The shear modulus, density and minimum optical phonon frequency given below for 12 crystals that contain platinum were obtained from MACE-MPA-0 calculations performed with MACE 0.3.16. The mean atomic mass listed in the table is not a calculated quantity but follows directly from the chemical formula.

| crystal | shear modulus (GPa) | density (g/cm³) | mean atomic mass (u) | min. optical phonon at Γ (cm⁻¹) |
|---|---|---|---|---|
| Hf3Ti3Al2Pt (Amm2) | 50.46 | 9.20 | 103 | 69.82 |
| Al2CoPt (P4/mmm) | 68.84 | 9.65 | 77 | 103.25 |
| Al2CoPt (Imm2) | 55.78 | 9.72 | 77 | 76.17 |
| BaPt3O6 (Cmmm) | 50.18 | 10.16 | 82 | 69.62 |
| FeNi9PdPt (P4mm) | 91.73 | 10.34 | 74 | 89.29 |
| PdPtGe2 (Pmc2_1) | 42.24 | 11.15 | 112 | 54.16 |
| CoNi3PtGe (P3m1) | 45.03 | 11.35 | 84 | 32.03 |
| Al2CoPt2 (Imm2) | 70.06 | 11.90 | 101 | 73.94 |
| PtBi2 (I4/mmm) | 8.54 | 13.13 | 204 | 32.74 |
| Pt6SiGe2 (P-62m) | 32.66 | 16.12 | 149 | 36.53 |
| Pd2Pt3 (R-3m) | 58.24 | 17.08 | 160 | 43.07 |
| CuAu2Pt3 (C2/m) | 46.88 | 18.30 | 174 | 57.34 |

In most cases, a crystal whose minimum optical phonon frequency is higher also has a shear modulus that is higher. The trend does not hold for BaPt3O6 and Pd2Pt3. The minimum optical phonon frequency is higher for BaPt3O6 (69.62 cm⁻¹) than for Pd2Pt3 (43.07 cm⁻¹), but the shear modulus of BaPt3O6, 50.18 GPa, is lower than the 58.24 GPa of Pd2Pt3. The values of shear modulus span the interval between 8.54 GPa, for PtBi2, and 91.73 GPa, for FeNi9PdPt.